**Static permittivity, electronic permittivity, band gap and volume per atom of crystals that contain sodium from calculation**

Calculations with r2SCAN in the unnamed plane-wave code supplied the static permittivity, electronic permittivity, band gap and volume per atom shown here for 8 crystals that contain sodium.

```
crystal          static relative permittivity  electronic relative permittivity  band gap (eV)  volume per atom (Å³)
Na3Y3Se5S (Cm)                           12.8                             5.256            2.3                 25.10
NaYSeS (Cm)                              12.7                             5.050            2.5                 24.13
Na2Al2SeS3 (C2)                           7.3                             3.901            4.0                 23.37
Na3SbS4 (I-43m)                          14.6                             4.366            2.4                 23.11
Na2BeSnS4 (I-4)                           8.1                             4.445            2.9                 22.48
NaC (Immm)                                5.4                             2.523            3.8                 17.59
NaLi3PbO4 (P-1)                          14.1                             3.774            1.9                 11.06
NaLi3H4 (Pm-3m)                          22.2                             3.445            4.1                  9.75
```

Across the table, volume per atom mostly increases along with electronic permittivity, so a higher electronic permittivity tends to mean a larger volume per atom. For Na2BeSnS4 (electronic permittivity 4.445, volume per atom 22.48 Å³) and Na2Al2SeS3 (electronic permittivity 3.901, volume per atom 23.37 Å³), the tendency fails: the higher electronic permittivity belongs to Na2BeSnS4, yet its volume per atom is smaller.